## Computed distance to the site's neighbours, maximum gap near the Fermi level, change in volume per atom and maximum atomic spin moment across chromium-doped crystals

This table collects calculated distance to the site's neighbours, maximum gap near the Fermi level, change in volume per atom and maximum atomic spin moment for 14 chromium-doped crystals, obtained with r2SCAN in the unnamed code.

```
crystal	crystal structure	defect	mean distance to neighbours (Å)	max. gap near the Fermi level (eV)	change in volume (%)	max. spin moment of an atom (μB)
CaV2O5	Pmmn	Cr-doped, cell of 32 atoms	1.686	0.54	-0.12	1.7
HfO2	P4_2/nmc	Cr-doped, cell of 24 atoms	1.835	2.50	-2.48	1.7
SnSiO4	Cmmm	Cr-doped, cell of 24 atoms	1.928	1.49	-3.12	1.8
GaN	zinc blende	Cr-doped, cell of 54 atoms	1.954	1.44	0.20	2.4
Al2O3	R-3c	Cr-doped, cell of 40 atoms	1.970	3.86	0.95	2.5
TiNiO3	R-3	Cr-doped, cell of 40 atoms	2.002	2.04	0.06	2.4
InGaZnO4	R3m	Cr-doped, cell of 28 atoms	2.046	1.58	-2.39	2.7
BiFeO3	R3c	Cr-doped, cell of 40 atoms	2.096	1.75	-2.57	3.9
MgO	rock salt	Cr-doped, cell of 54 atoms	2.150	1.98	0.60	3.3
Hf3N4	I-43d	Cr-doped, cell of 28 atoms	2.298	0.56	-0.44	2.0
GaP	zinc blende	Cr-doped, cell of 54 atoms	2.351	0.71	0.00	3.0
ZnS	P6_3mc	Cr-doped, cell of 36 atoms	2.384	1.19	0.48	3.5
GaCuSe2	I-42d	Cr-doped, cell of 32 atoms	2.528	0.25	1.49	4.0
PbSe	rock salt	Cr-doped, cell of 54 atoms	2.799	0.43	-1.33	3.8
```

Crystals with a larger distance to the site's neighbours mostly have a larger maximum atomic spin moment as well, though not without exception. Cr-doped Hf3N4 has a larger distance to the site's neighbours than Cr-doped Al2O3 (2.298 Å against 1.970 Å), yet its maximum atomic spin moment is smaller: 2.0 μB against 2.5 μB. A further exception is Cr-doped GaP, which has a larger distance to the site's neighbours than Cr-doped BiFeO3 (2.351 Å against 2.096 Å) but a smaller maximum atomic spin moment (3.0 μB against 3.9 μB).